## Computed density of states near the Fermi level and work function for films with (10-10) faces that contain carbon

The table below lists the density of states near the Fermi level and work function of 11 films with (10-10) faces that contain carbon, all calculated with PBE in CP2K.

| crystal | crystal structure | film | DOS within 0.2 eV of the Fermi level (states/eV per atom) | work function (eV) |
|---|---|---|---|---|
| HfTa2C3(10-10) | P-3m1 | 11.1 Å | 0.3 | 4.465 |
| MoC(10-10) | NiAs type | 10.1 Å | 0.4 | 4.433 |
| Hf2CO(10-10) | R-3m | 5.6 Å | 0.5 | 4.104 |
| Nb2AlC(10-10) | P6_3/mmc | 13.5 Å | 0.5 | 3.994 |
| Hf3CN2(10-10) | P-3m1 | 5.6 Å | 0.5 | 3.940 |
| V2AlC(10-10) | P6_3/mmc | 7.6 Å | 0.9 | 3.895 |
| Nb4Mo2C3(10-10) | – | 8 Å, Mo at the surface | 0.8 | 3.785 |
| Nb2C(10-10) | – | 8 Å, Nb at the surface | 0.9 | 3.301 |
| Ta4V2C3(10-10) | – | 8 Å, V at the surface | 0.6 | 3.273 |
| ScVC2(10-10) | R-3m | 3.5 Å | 0.7 | 3.096 |
| V2C(10-10) | – | 10 Å, V at the surface | 0.8 | 2.996 |

There is a general tendency for the work function to be smaller in crystals whose density of states near the Fermi level is higher. The tendency does not hold for every pair. V2AlC(10-10) has the higher density of states near the Fermi level (0.9 states/eV per atom against 0.7 states/eV per atom for ScVC2(10-10)), yet its work function of 3.895 eV is larger than that of ScVC2(10-10), at 3.096 eV. Another case of this kind is found in Nb4Mo2C3(10-10) and Ta4V2C3(10-10). At 0.8 states/eV per atom, the density of states near the Fermi level of Nb4Mo2C3(10-10) is higher than the 0.6 states/eV per atom of Ta4V2C3(10-10), but the work function of Nb4Mo2C3(10-10), 3.785 eV, is larger than the 3.273 eV of Ta4V2C3(10-10). For the 4 crystals that contain vanadium, the mean work function comes to 3.315 eV, and for the others to 4.003 eV. The work function is largest for HfTa2C3(10-10), at 4.465 eV, and smallest for V2C(10-10), at 2.996 eV.